### Calculated volume per atom and formation energy for crystals of space group Pmmm

I ran PBEsol calculations in VASP for 8 crystals of space group Pmmm and collected their volume per atom and formation energy in the table below.

| crystal | volume per atom (Å³) | formation energy (eV/atom) |
|---|---|---|
| ZrHf7Si8 | 17.1 | −0.55 |
| SrMgHfTiO6 | 12.4 | −3.01 |
| AlCoRh | 15.5 | −0.02 |
| Ta2NbWO8 | 11.5 | −2.48 |
| CaMgSnPBr3 | 27.0 | −1.14 |
| MoTe3O12 | 13.7 | −1.07 |
| HfTi2VO8 | 10.7 | −3.03 |
| MgZn3Cd2O6 | 10.9 | −1.44 |

No crystal in the table exceeds AlCoRh in formation energy (−0.02 eV/atom), and none falls below HfTi2VO8 (−3.03 eV/atom). In general, a larger volume per atom goes with a higher formation energy in this set, with some exceptions.

An example against the trend: SrMgHfTiO6 has a larger volume per atom than MgZn3Cd2O6, 12.4 Å³ compared with 10.9 Å³, and still a lower formation energy, −3.01 eV/atom compared with −1.44 eV/atom. CaMgSnPBr3 and AlCoRh are a second exception: CaMgSnPBr3 has the larger volume per atom (27.0 Å³ against 15.5 Å³), yet its formation energy of −1.14 eV/atom is lower than the −0.02 eV/atom of AlCoRh. HfTi2VO8 and MgZn3Cd2O6 have nearly the same volume per atom (10.7 Å³ and 10.9 Å³) but clearly different formation energies (−3.03 eV/atom and −1.44 eV/atom).